Here you will find 8 crystals of space group P2/m with their lattice parameter b and lattice parameter c, each value calculated using optB88-vdW as implemented in VASP.

| crystal | b (Å) | c (Å) |
|---|---|---|
| LaLuF6 | 4.0109 | 6.96 |
| NiPtMo2 | 2.8409 | 4.75 |
| AlNiCu2 | 2.7302 | 4.36 |
| LuYF6 | 3.8908 | 6.74 |
| NiPtRu2 | 2.6947 | 4.66 |
| Fe2NiPt | 2.6640 | 4.52 |
| GeSnS4 | 3.5906 | 6.24 |
| GeSnSe4 | 3.7853 | 6.58 |

The lattice parameter c spans a range from 4.36 Å for AlNiCu2 up to 6.96 Å for LaLuF6, which mark the smallest and largest values in the set. The lattice parameter b mostly follows the lattice parameter c. Crystals whose lattice parameter c is larger generally show a larger lattice parameter b. Compare NiPtRu2 with AlNiCu2. The lattice parameter c is 4.66 Å for NiPtRu2 and 4.36 Å for AlNiCu2, so NiPtRu2 has the larger lattice parameter c. Even so, its lattice parameter b is smaller: 2.6947 Å against 2.7302 Å. The 4 crystals that contain nickel have a mean lattice parameter c of 4.57 Å. The others average 6.63 Å.